Results for crystals that contain nickel: degree of spin polarisation near the Fermi level and volume per atom

The table below lists the degree of spin polarisation near the Fermi level and volume per atom of 7 crystals that contain nickel, all of which were calculated with PBE in VASP.

| crystal | structure | degree of spin polarisation (%) | volume per atom (Å³) |
|---|---|---|---|
| MnZnNi2 | Pmmm | 3.1 | 12.2 |
| Ti4NiIr5 | P4/mmm | 6.0 | 14.7 |
| MnFe3Ni4 | I4/mmm | 30.4 | 11.5 |
| MnNi4 | I4/mmm | 55.2 | 11.4 |
| CoNi3PdPt3 | Pmm2 | 60.9 | 13.4 |
| NiCuPt | half-Heusler | 75.1 | 15.0 |
| Ni4Pd | Immm | 80.0 | 11.9 |

Of all the entries, NiCuPt shows the largest volume per atom, namely 15.0 Å³, and MnNi4 the smallest, namely 11.4 Å³. No consistent trend links the volume per atom to the degree of spin polarisation near the Fermi level across these crystals. If we group together the 3 crystals that contain manganese, their mean volume per atom comes to 11.7 Å³, while the other crystals average 13.8 Å³.